Volume per atom and density of crystals that contain ruthenium

We calculated the volume per atom and density of 10 crystals that contain ruthenium. The method was PET-OMat-S+D3(BJ), and the runs were done in UPET 0.3.1. The mean atomic mass is given by the composition. The calculations do not produce it.

```
crystal           volume per atom (Å³)  mean atomic mass (u)  density (g/cm³)
Ru2Bi2O7 (Fd-3m)                12.496                  66.6              8.8
Al2Ru (Fddd)                    13.632                  51.7              6.3
AlGaRu (Fdd2)                   13.745                  65.9              8.0
TiAlIrRu (P4mm)                 13.761                  92.0             11.1
AlGa3Ru2 (C2)                   13.866                  73.0              8.7
NiRuGe2 (Pmn2_1)                14.011                  76.3              9.0
RuS2 (Pnnm)                     15.024                  55.1              6.1
RuAs2 (Pnnm)                    16.636                  83.6              8.3
RuSe2 (Pnnm)                    18.154                  86.3              7.9
RuSb2 (Pnnm)                    21.056                 114.9              9.1
```

The mean atomic mass and the density tend to move together. A higher mean atomic mass usually comes with a higher density. There can be exceptions. RuSe2 and Ru2Bi2O7 break the pattern. The mean atomic mass of RuSe2 is higher: 86.3 u against 66.6 u. But its density is lower: 7.9 g/cm³ against 8.8 g/cm³. RuSe2 is the less dense of the two. This is despite its heavier atoms. The whole reason is volume: 18.154 Å³ per atom for RuSe2, 12.496 Å³ for Ru2Bi2O7. Density is mean atomic mass over volume per atom.